Defect formation energy and maximum shift of a host atom of point defects in crystals that contain iodine

Each row is one of 19 point defects in crystals that contain iodine. The columns give defect formation energy and maximum shift of a host atom. Every value was calculated with PET-OMat-S+D3(BJ), using UPET 0.3.1.

```
crystal        crystal structure                                               defect  defect formation energy (eV)  max. shift of a host atom (Å)
GaCuI4                       I-4                         Cu vacancy, cell of 29 atoms                           0.2                            0.1
SbSeI                       Pnma                   I-on-Se antisite, cell of 24 atoms                           0.3                            0.3
InCuPI                I2_12_12_1                         Cu vacancy, cell of 31 atoms                           0.4                            0.3
Ag4I3Cl                     P3m1           Ag vacancy (site 1 of 4), cell of 31 atoms                           0.5                            0.2
MgI2                   CdI2 type                         Mg vacancy, cell of 26 atoms                           0.5                            0.0
NiIBr                        R3m                     H interstitial, cell of 25 atoms                           0.6                            0.4
BiI                         C2/m            I vacancy (site 1 of 2), cell of 23 atoms                           1.0                            0.6
Mg3ICl5                     P31m                    Cl interstitial, cell of 28 atoms                           1.2                            0.7
MgHgI4                    P2_1/m                   I-on-Hg antisite, cell of 24 atoms                           1.2                            0.9
NbSbI4Cl4                   Imm2     Nb-on-I antisite (1-fold site), cell of 30 atoms                           1.3                            1.9
Cs3Rb3IBr2Cl3               Cmm2                    Rb interstitial, cell of 37 atoms                           1.4                            1.4
LiAgAu2I8                    P-1  I vacancy (next to 1 Au and 2 Li), cell of 23 atoms                           1.4                            0.5
CuI                  zinc blende                     I interstitial, cell of 33 atoms                           1.5                            1.0
SbSI                        Pnma                   Sb-on-S antisite, cell of 24 atoms                           1.6                            0.3
Cd2AsI                       R3m                   As-on-I antisite, cell of 28 atoms                           1.8                            0.6
InAgI4                      P2/m  I vacancy (next to 1 Ag and 2 In), cell of 23 atoms                           1.9                            0.4
CaMg2I6                        –    I vacancy (next to 3 Mg), sheet, cell of 26 atoms                           3.1                            0.3
Cs2PdI6                    Fm-3m                         Cs vacancy, cell of 35 atoms                           4.3                            0.0
Li2IBr                      P3m1                         Br vacancy, cell of 35 atoms                           4.4                            0.1
```

The defect formation energy and the maximum shift of a host atom show no clear relation in this table. All defects are in the neutral state. Energies are given for exchange of atoms with the pure elements.